Calculated mean nearest-neighbour distance and surface energy in films with (11-20) faces

The table lists mean nearest-neighbour distance and surface energy for 18 films with (11-20) faces. All values were calculated with PET-OMAD-S in UPET 0.3.1.

| crystal | crystal structure | film | mean nearest-neighbour distance (Å) | surface energy (J/m²) |
|---|---|---|---|---|
| GaCuO2(11-20) | P6_3/mmc | 4.5 Å | 1.832 | 1.12 |
| TaSiC2(11-20) | P3m1 | 4.8 Å | 1.902 | 2.26 |
| ScAlN2(11-20) | R3m | 9.8 Å | 1.913 | 1.47 |
| TaMoCN(11-20) | P-6m2 | 7.2 Å | 2.051 | 1.45 |
| ScAlInN3(11-20) | P3m1 | 7.9 Å | 2.068 | 2.23 |
| HfTiC(11-20) | R3m | 7.9 Å | 2.094 | 2.66 |
| TaNbC2(11-20) | P-6m2 | 9.1 Å | 2.149 | 2.53 |
| CuCl(11-20) | wurtzite | 7.5 Å | 2.216 | 0.04 |
| Al2GaP3(11-20) | P3m1 | 9.6 Å | 2.338 | 0.98 |
| GaAs(11-20) | wurtzite | 12.0 Å | 2.433 | 0.59 |
| CuRu3(11-20) | P-6m2 | 4.1 Å | 2.449 | 3.05 |
| Ge4SnTe2S3(11-20) | R3m | 6.0 Å | 2.501 | 0.45 |
| In2SbP(11-20) | R-3m | 4.0 Å | 2.613 | 0.49 |
| CdPt2Sn(11-20) | P-6m2 | 4.1 Å | 2.626 | 1.10 |
| KLuS2(11-20) | R-3m | 4.0 Å | 2.684 | 0.43 |
| CaGaAgSb2(11-20) | P3m1 | 4.5 Å | 2.728 | 0.42 |
| CdHg2Te3(11-20) | P3m1 | 4.6 Å | 2.745 | 0.17 |
| Pb2SeS(11-20) | R-3m | 8.5 Å | 2.767 | 0.34 |

The table shows a tendency. As the surface energy grows, the mean nearest-neighbour distance mostly falls. The tendency fails for CuRu3(11-20) and GaCuO2(11-20). The surface energy is 3.05 J/m² for CuRu3(11-20) and 1.12 J/m² for GaCuO2(11-20). The mean nearest-neighbour distance is 2.449 Å for CuRu3(11-20) and 1.832 Å for GaCuO2(11-20), so that of CuRu3(11-20) is larger. Another departure from the tendency involves CdPt2Sn(11-20) and CuCl(11-20). Of the two, CdPt2Sn(11-20) has the higher surface energy (1.10 J/m² versus 0.04 J/m²). Its mean nearest-neighbour distance is larger, however, with 2.626 Å versus 2.216 Å for CuCl(11-20). Of the crystals in the table, CuRu3(11-20) has the highest surface energy, at 3.05 J/m². The lowest surface energy belongs to CuCl(11-20), at 0.04 J/m².